## Notes on crystals of space group P222_1: density and band gap

Below are 10 crystals of space group P222_1. For each, the density and band gap were calculated with HSE06, using VASP.

```
crystal,density (g/cm³),band gap (eV)
CaMgPb2P4,4.40,1.20
GaInAsP,4.98,1.21
AlGaCu2Se4,5.10,1.78
ScInCu2S4,4.03,2.15
ScInAu2S4,5.72,2.32
ScInAg2S4,4.25,2.43
Sc2CuAgS4,3.56,2.45
AlGaAg2S4,4.25,2.69
GeSnS4,3.28,3.43
Li2ScInS4,2.74,3.84
```

The density spans a range from 2.74 g/cm³ for Li2ScInS4 to 5.72 g/cm³ for ScInAu2S4. Crystals with a larger band gap tend to have a lower density. The rule is not strict. Not every pair follows this. ScInAu2S4 has a band gap of 2.32 eV, and CaMgPb2P4 one of 1.20 eV. The density of ScInAu2S4 is higher, however, at 5.72 g/cm³ compared with 4.40 g/cm³. The series ScInCu2S4 4.03 g/cm³, ScInAg2S4 4.25 g/cm³, ScInAu2S4 5.72 g/cm³ follows one group downwards. At each step the density becomes larger.